Table of density of states near the Fermi level and substitution energy: selenium-doped crystals that contain tellurium

For 10 selenium-doped crystals that contain tellurium, the following table gives the density of states near the Fermi level and substitution energy. All values were calculated with r2SCAN, using VASP 6.6.1.

| crystal | crystal structure | defect | DOS within 0.4 eV of the Fermi level (states/eV per atom) | substitution energy (eV) |
|---|---|---|---|---|
| Re3SnTe4S4 | R3m | Se-doped, cell of 48 atoms | 0.396 | 0.326 |
| PdTe | NiAs type | Se-doped, cell of 32 atoms | 0.500 | 0.212 |
| Nb3Te | Pm-3n | Se-doped, cell of 32 atoms | 0.492 | 0.184 |
| PdTe2 | CdI2 type | Se-doped, cell of 54 atoms | 0.467 | 0.106 |
| Pt3Te4 | R-3m | Se-doped, cell of 28 atoms | 0.317 | 0.104 |
| PtBiTe | P2_13 | Se-doped, cell of 24 atoms | 0.427 | 0.042 |
| Tl5Te3 | I4/mcm | Se-doped, cell of 32 atoms | 0.380 | 0.030 |
| Zr6FeTe2 | P-62m | Se-doped, cell of 27 atoms | 0.778 | -0.584 |
| Hf5Te4 | I4/m | Se-doped, cell of 27 atoms | 0.548 | -0.663 |
| In2PTe | R-3m | Se-doped, cell of 28 atoms | 0.226 | -0.888 |

Knowing the substitution energy of a crystal in this table tells us little about its density of states near the Fermi level. Looking down the column for substitution energy, we find the highest value for Se-doped Re3SnTe4S4 (0.326 eV) and the lowest for Se-doped In2PTe (-0.888 eV). All defects considered here are neutral. Their energies are given for atoms exchanged with the pure elements.